## Results for crystals that contain silver: volume per atom and effective electron mass

Below are 9 crystals that contain silver with their volume per atom and effective electron mass. All values were calculated with PBE using VASP.

```
crystal       structure  volume per atom (Å³)  electron mass (mₑ)
Li6AgBiO6          R-3m                10.811                 0.3
NaAlGaAgO4        P-3m1                12.030                 0.4
LaHf2AgO6        P4/mmm                13.779                 0.4
AgNbO3              R-3                13.918                 1.7
Hf2AgSbO6            R3                15.829                 1.2
Ag2ClF           P4/mmm                18.892                 0.3
Ag10P2S8I3Cl         Cm                24.177                 0.2
Ag6BiSbSe6           R3                25.795                 0.4
CsAg3O2           P-3m1                27.720                 1.3
```

At 27.720 Å³, the volume per atom of CsAg3O2 is the largest volume per atom here. The smallest volume per atom is that of Li6AgBiO6, at 10.811 Å³. Knowing the effective electron mass of a crystal here doesn't tell you much about its volume per atom. On average, the volume per atom is 15.681 Å³ for the 6 crystals that contain oxygen and 22.955 Å³ for the rest.